# Results for single layers that contain sulfur: mean nearest-neighbour distance, energy above the bulk and minimum direct gap

We calculate the mean nearest-neighbour distance, energy above the bulk and minimum direct gap of 10 single layers that contain sulfur with r2SCAN+D3(BJ), using VASP, and collect the values in the table below.

| crystal | mean nearest-neighbour distance (Å) | energy above the bulk (J/m²) | minimum direct gap (eV) |
|---|---|---|---|
| ZrHf2Se5S | 2.62 | 0.330 | 1.081 |
| BiSb3Te3S3 | 2.79 | 0.299 | 1.111 |
| Bi2S2O | 2.49 | 0.621 | 1.155 |
| ZrSnS4 | 2.56 | 0.302 | 1.278 |
| Bi3SbTe4S2 | 2.93 | 0.325 | 1.434 |
| HfS3 | 2.32 | 0.371 | 1.499 |
| WMo3Se4S4 | 2.44 | 0.465 | 1.706 |
| W2TeS3 | 2.45 | 0.463 | 1.739 |
| W2MoSe3S3 | 2.44 | 0.435 | 1.753 |
| Cu2WS4 | 2.25 | 0.354 | 2.147 |

On the whole, the mean nearest-neighbour distance falls as the minimum direct gap rises, with some exceptions. An exception is Bi3SbTe4S2: its minimum direct gap of 1.434 eV is larger than that of ZrHf2Se5S (1.081 eV), while its mean nearest-neighbour distance of 2.93 Å is larger than that of ZrHf2Se5S (2.62 Å). Likewise, W2TeS3 has a larger minimum direct gap than HfS3 (1.739 eV versus 1.499 eV) and still has a mean nearest-neighbour distance that is larger, with 2.45 Å against 2.32 Å.